## Maximum zone-centre phonon frequency without LO shift, Fermi velocity, minimum optical phonon frequency and mean nearest-neighbour distance for a set of crystals of space group Cmmm

This table holds 10 crystals of space group Cmmm. Each row gives the maximum zone-centre phonon frequency without LO shift, Fermi velocity, minimum optical phonon frequency and mean nearest-neighbour distance, calculated with r2SCAN in the unnamed code.

| crystal | max. phonon at Γ, no LO shift (cm⁻¹) | mean Fermi velocity (×10⁵ m/s) | min. optical phonon at Γ (cm⁻¹) | mean nearest-neighbour distance (Å) |
|---|---|---|---|---|
| In3Pb | 100 | 11.5 | 15.89 | 3.2908 |
| TaW | 195 | 6.5 | 145.04 | 2.7744 |
| TaW3 | 212 | 7.5 | 96.40 | 2.7378 |
| TiW | 238 | 4.2 | 149.47 | 2.7368 |
| TiMo3 | 256 | 4.6 | 108.37 | 2.7077 |
| HfSi | 318 | 5.5 | 92.55 | 2.7050 |
| AlW | 361 | 7.7 | 62.05 | 2.6928 |
| VW3 | 273 | 6.1 | 99.33 | 2.6626 |
| TiMo | 236 | 4.6 | 169.44 | 2.6599 |
| TiTaSi2 | 382 | 4.8 | 39.73 | 2.5699 |

The minimum optical phonon frequency ranges from 15.89 cm⁻¹ for In3Pb to 169.44 cm⁻¹ for TiMo. The minimum optical phonon frequency and the Fermi velocity tend to move in opposite directions. A higher minimum optical phonon frequency usually goes with a lower Fermi velocity. An exception is TaW against TiTaSi2. Its minimum optical phonon frequency is higher (145.04 cm⁻¹ against 39.73 cm⁻¹), yet its Fermi velocity is higher (6.5 ×10⁵ m/s against 4.8 ×10⁵ m/s).